**Defect formation energy and outward shift of the neighbours for a set of gallium vacancies**

The defect formation energy and outward shift of the neighbours in the following table are calculated values. They were obtained with PBEsol in the unnamed code for 12 gallium vacancies.

| crystal | crystal structure | defect | defect formation energy (eV) | mean outward shift of neighbours (Å) |
|---|---|---|---|---|
| ScAl3Ga2N6 | Cm | Ga vacancy (site 1 of 2), cell of 35 atoms | 7.60 | 0.181 |
| GaN | zinc blende | Ga vacancy, cell of 31 atoms | 6.36 | 0.185 |
| Ga6PN5 | Cm | Ga vacancy (site 2 of 6), cell of 23 atoms | 6.10 | 0.230 |
| Sc3Ga2InN6 | Cm | Ga vacancy (site 2 of 2), cell of 23 atoms | 5.92 | 0.141 |
| AlGaInP3 | C2 | Ga vacancy (site 1 of 2), cell of 35 atoms | 4.20 | -0.267 |
| AlGa4As4P | Cm | Ga vacancy (site 4 of 4), cell of 29 atoms | 3.79 | -0.214 |
| Al2Ga2As3P | P-4m2 | Ga vacancy, +0.5% biaxial strain in the (001) plane, cell of 31 atoms | 3.47 | -0.242 |
| Ga7InAs8 | Cm | Ga vacancy (site 7 of 7), cell of 31 atoms | 2.91 | -0.284 |
| GaIn5SbAs5 | P3m1 | Ga vacancy, cell of 47 atoms | 2.86 | -0.147 |
| Ga4In2Sb5As | Pm | Ga vacancy (site 2 of 4), cell of 23 atoms | 2.13 | -0.269 |
| GaSb | zinc blende | Ga vacancy, cell of 31 atoms | 1.84 | -0.396 |
| Ti5Ga4 | P6_3/mcm | Ga vacancy (8-fold site), cell of 35 atoms | 1.22 | -0.112 |

On the whole, the outward shift of the neighbours rises with the defect formation energy: where the defect formation energy is higher, the outward shift of the neighbours is mostly larger too. Not every pair fits. Take the Ga vacancy in AlGaInP3 (defect formation energy 4.20 eV, outward shift of the neighbours -0.267 Å) and the Ga vacancy in Ti5Ga4 (defect formation energy 1.22 eV, outward shift of the neighbours -0.112 Å): the Ga vacancy in AlGaInP3 has the higher defect formation energy, yet its outward shift of the neighbours is smaller. All defects here carry no charge. Their energies refer to atoms exchanged with the pure elements.